### Elastic constant C12 and maximum zone-centre phonon frequency without LO shift of crystals that contain ruthenium

UPET 0.3.1 was used with PET-OMAD-S to calculate elastic constant C12 and maximum zone-centre phonon frequency without LO shift. The calculations cover 15 crystals that contain ruthenium. The table below gives the results.

| crystal | C12 (GPa) | max. phonon at Γ, no LO shift (cm⁻¹) |
|---|---|---|
| Ti2CuRu (P4mm) | 128.3 | 297.63 |
| Al4CuRu (I422) | 125.4 | 364.44 |
| RuWN (P4/nmm) | 216.5 | 711.45 |
| Ru11Mo (R32) | 194.0 | 261.67 |
| CuRuMo2 (P4mm) | 250.6 | 223.04 |
| MgRuAs2 (R3m) | 148.8 | 310.45 |
| TaRu3 (Cu3Au type) | 235.7 | 215.41 |
| NbAlRu2 (P4/mmm) | 159.4 | 377.73 |
| Ti2CuRu (P4/mmm) | 111.5 | 315.26 |
| CdRuAsP (R3m) | 128.2 | 438.19 |
| RuWN2 (R-3m) | 363.6 | 487.73 |
| TiRu (CsCl type) | 110.9 | 215.35 |
| Ru3O (P-31c) | 191.6 | 375.50 |
| LiZn2Ru (Heusler) | 111.0 | 404.96 |
| GaAgPtRu (F-43m) | 180.3 | 218.15 |

In this table, the elastic constant C12 and the maximum zone-centre phonon frequency without LO shift show no clear relation. Of all crystals in the table, RuWN has the highest maximum zone-centre phonon frequency without LO shift, with 711.45 cm⁻¹. TiRu has the lowest, with 215.35 cm⁻¹.